The table below lists the longitudinal speed of sound and minimum optical phonon frequency of 14 crystals of space group Pmm2 that contain copper, calculated with EAM in LAMMPS 22 Jul 2025.

| crystal | longitudinal speed of sound (km/s) | min. optical phonon at Γ (cm⁻¹) |
|---|---|---|
| FeCo2Ni4Cu | 5.40 | 147.97 |
| CoNi2Cu | 5.49 | 132.14 |
| Co3Ni3Cu2 | 5.40 | 119.55 |
| CoCu3 | 4.84 | 104.94 |
| Co4Ni5Cu3 | 5.47 | 103.86 |
| CoCu5AgPt | 3.89 | 91.75 |
| CoCuAg2 | 4.23 | 83.69 |
| FeNiCuPd | 4.56 | 82.63 |
| Cu4Ag3Pt | 3.89 | 82.36 |
| Co6CuPd | 5.12 | 76.13 |
| Cu4AuPd3 | 4.07 | 70.24 |
| NiCu7Ag2Pt2 | 3.78 | 61.68 |
| CuPtMo2 | 3.54 | 55.20 |
| Ti7CoCu8 | 4.76 | 34.71 |

On the whole, the longitudinal speed of sound follows the minimum optical phonon frequency, with a higher minimum optical phonon frequency usually accompanied by a higher longitudinal speed of sound. This does not hold for CoCu5AgPt and Ti7CoCu8. The minimum optical phonon frequency of CoCu5AgPt is higher (91.75 cm⁻¹ against 34.71 cm⁻¹), while its longitudinal speed of sound is lower (3.89 km/s against 4.76 km/s). Of all entries, FeCo2Ni4Cu has the highest minimum optical phonon frequency (147.97 cm⁻¹) and Ti7CoCu8 the lowest (34.71 cm⁻¹). Not all of these crystals need to be makeable, and calculations of this kind do not settle the question. Some exist only on paper.